Young's modulus and longitudinal speed of sound of crystals of 5 elements

This table holds Young's modulus and longitudinal speed of sound for 8 crystals of 5 elements. The calculations used PET-MAD-S 1.6+D3(BJ) as implemented in UPET 0.3.1.

```
crystal                   Young's modulus (GPa)  longitudinal speed of sound (km/s)
Al3Ga3Sb3AsP2 (P31m)                       89.9                               5.019
Ga3CuAsPTe2 (I2_12_12_1)                   86.8                               4.423
Ga6In6Sb9AsP2 (P1)                         69.1                               3.967
AlCdAgHgTe4 (I-4)                          36.8                               3.195
YSc4Al4GaN10 (C2)                         374.9                               9.375
Al3Ga3Sb3As2P (P31m)                       88.3                               4.874
Cd2CuAg3Ge2Te8 (C2)                        38.5                               3.295
Al4Cu4TeSe3S4 (P1)                         80.8                               5.130
```

Crystals with a higher longitudinal speed of sound mostly have a higher Young's modulus as well. Compare Al4Cu4TeSe3S4 and Al3Ga3Sb3As2P. Al4Cu4TeSe3S4 has a higher longitudinal speed of sound (5.130 km/s, against 4.874 km/s for Al3Ga3Sb3As2P), but a lower Young's modulus (80.8 GPa, against 88.3 GPa). The highest Young's modulus is found for YSc4Al4GaN10 (374.9 GPa), the lowest Young's modulus for AlCdAgHgTe4 (36.8 GPa). The mean Young's modulus is 60.7 GPa for the 4 crystals that contain tellurium and 155.5 GPa for the rest.